**Band gap, density, volume per atom and bulk modulus, calculated for crystals that contain sulfur**

For each of 10 crystals that contain sulfur, the table gives the band gap, density, volume per atom and bulk modulus as calculated with optB88-vdW in SIESTA.

| crystal | structure | band gap (eV) | density (g/cm³) | volume per atom (Å³) | bulk modulus (GPa) |
|---|---|---|---|---|---|
| PtS2 | CdI2 type | 0.38 | 7.530 | 19.05 | 48.94 |
| Pb2SeSO6 | Pm | 2.79 | 6.538 | 15.78 | 56.79 |
| Zn4Se3S | Pm-3m | 0.00 | 5.799 | 18.99 | 75.44 |
| Te5S3 | Pm-3m | 0.00 | 5.529 | 27.56 | 59.17 |
| Sn4Se3S | Pm-3m | 0.00 | 5.514 | 28.00 | 51.97 |
| TeS3 | Im-3m | 0.00 | 4.275 | 21.73 | 74.07 |
| VCu3SeS3 | R3m | 0.95 | 4.273 | 20.24 | 45.08 |
| Ge3SnS4 | Pm | 1.04 | 4.173 | 23.12 | 24.89 |
| ZrS2 | P6_3mc | 0.84 | 3.757 | 22.89 | 40.74 |
| ScS | rock salt | 0.00 | 3.592 | 17.80 | 103.66 |

On the whole, the bulk modulus falls as the band gap rises. For Pb2SeSO6 and ZrS2 the order is different: Pb2SeSO6 has the larger band gap (2.79 eV versus 0.84 eV), while its bulk modulus (56.79 GPa) is higher than that of ZrS2 (40.74 GPa).